### Crystals of space group I4/mmm: volumes per atom

Tabulated are calculated volumes per atom (PBEsol, VASP 6.6.1) for 15 crystals of space group I4/mmm. Mean atomic masses are taken from the formulas rather than computed.

| crystal | volume per atom (Å³) | mean atomic mass (u) |
|---|---|---|
| Cs2SnPbBr2Cl4 | 36.1 | 89.3 |
| TlCo2S2 | 17.0 | 77.3 |
| LaScGe | 24.8 | 85.5 |
| Cu3Ge | 12.3 | 65.8 |
| Ca2SnO4 | 13.7 | 37.6 |
| Ca3Cu2Cl2O4 | 14.0 | 34.7 |
| NiPd2Si6 | 14.9 | 48.9 |
| Fe3Ni2 | 11.1 | 57.0 |
| ZrPd2 | 16.7 | 101.4 |
| Ge4SnSe5 | 22.6 | 80.4 |
| SrSnBi2 | 30.2 | 156.1 |
| Al3Cu2 | 13.8 | 41.6 |
| YScGe | 22.5 | 68.8 |
| Y2GaN3 | 13.1 | 48.3 |
| Hf2Ti2VN5 | 10.1 | 57.4 |

Where the volume per atom is larger, the mean atomic mass is usually higher too. An exception is Ca3Cu2Cl2O4: its volume per atom is larger than that of Hf2Ti2VN5 (14.0 Å³ against 10.1 Å³), yet its mean atomic mass is lower (34.7 u against 57.4 u). Among these crystals, Cs2SnPbBr2Cl4 shows the largest volume per atom and Hf2Ti2VN5 the smallest, with 36.1 Å³ and 10.1 Å³.

Some of these crystals exist only on paper, and calculations of this kind do not show whether all can be made.